For 11 crystals that contain tin, the table gives the volume per atom, minimum optical phonon frequency, Poisson's ratio and transverse speed of sound as PET-MAD-S 1.6 calculations in UPET yield them.

| crystal | structure | volume per atom (Å³) | min. optical phonon at Γ (cm⁻¹) | Poisson's ratio | transverse speed of sound (km/s) |
|---|---|---|---|---|---|
| CsSnAs | P6_3mc | 36.13 | 33.96 | 0.2398 | 1.70 |
| Cs2GeSnI6 | P4/mmm | 45.11 | −98.71 | 0.2639 | 1.45 |
| GeSnS2 | P4/mmm | 22.45 | −166.45 | 0.2706 | 2.53 |
| Ge4Sn2Pb3C | R3m | 28.19 | 25.12 | 0.3117 | 1.83 |
| HgSnTeSe | P4/mmm | 27.90 | −75.33 | 0.3122 | 1.66 |
| CsSnI2Cl | Pmmm | 42.29 | −82.50 | 0.3129 | 1.34 |
| CdHg2SnS4 | Pmmm | 21.61 | −74.85 | 0.3465 | 1.78 |
| InPtSn | half-Heusler | 22.06 | 129.32 | 0.3484 | 1.63 |
| ZnAg2SnS4 | Pmn2_1 | 23.02 | 27.47 | 0.3791 | 1.77 |
| CuAg2Sn | Pmn2_1 | 17.25 | 67.42 | 0.3846 | 1.54 |
| LiAlPtSn | F-43m | 16.08 | 111.14 | 0.4417 | 1.16 |

- At the top of the range in Poisson's ratio stands LiAlPtSn with 0.4417. At the bottom stands CsSnAs with 0.2398.
- Crystals with a higher Poisson's ratio tend to have a smaller volume per atom.
- CsSnI2Cl and GeSnS2 run against this trend: CsSnI2Cl has the higher Poisson's ratio (0.3129 against 0.2706), yet its volume per atom is larger, 42.29 Å³ against 22.45 Å³.

We report imaginary phonon frequencies with a minus sign. A negative entry thus signals that the structure, as given, is not stable.